# Table of change in volume per atom and distance to the site's neighbours for point defects in crystals that contain oxygen

14 point defects in crystals that contain oxygen were calculated with rev-vdW-DF2 in VASP. The table gives their change in volume per atom and distance to the site's neighbours.

| crystal | crystal structure | defect | change in volume (%) | mean distance to neighbours (Å) |
|---|---|---|---|---|
| MgPb3O4 | P4mm | Sb-doped, cell of 32 atoms | -3.014 | 2.091 |
| Sn5PbO6 | P4mm | 10% Bi | -2.650 | 2.243 |
| AgNO2 | Imm2 | Cd-doped, cell of 32 atoms | -2.075 | 2.392 |
| MgSnO2 | Pm | In-doped, cell of 24 atoms | -1.939 | 2.364 |
| Sn2PbO3 | P4/nmm | In-doped, cell of 24 atoms | -1.573 | 2.303 |
| VClO | Pmmn | 12.5% Co | -0.761 | 2.230 |
| BaSnO3 | cubic perovskite | 25% K | -0.270 | 2.977 |
| VCuO4 | Imma | 16.7% Cr | -0.215 | 1.641 |
| ZnCdH4O4 | P2/m | Al-doped, cell of 40 atoms | 0.821 | 1.944 |
| NiH2O2 | P-3m1 | Fe-doped, cell of 45 atoms | 0.967 | 2.106 |
| FeClO | P2/c | Sn-doped, cell of 36 atoms | 2.295 | 2.035 |
| MgPb2O3 | P4mm | 8.33% As | 5.564 | 2.601 |
| Li2O | antifluorite | Hg-doped, cell of 48 atoms | 6.449 | 2.384 |
| WMoO6 | Pmn2_1 | 4.17% Cl | 9.779 | 2.451 |

Sorting by distance to the site's neighbours gives no recognizable pattern in change in volume per atom. A pair close in distance to the site's neighbours is Cd-doped AgNO2 and Hg-doped Li2O (2.392 Å, 2.384 Å). Their changes in volume per atom are -2.075 % and 6.449 %.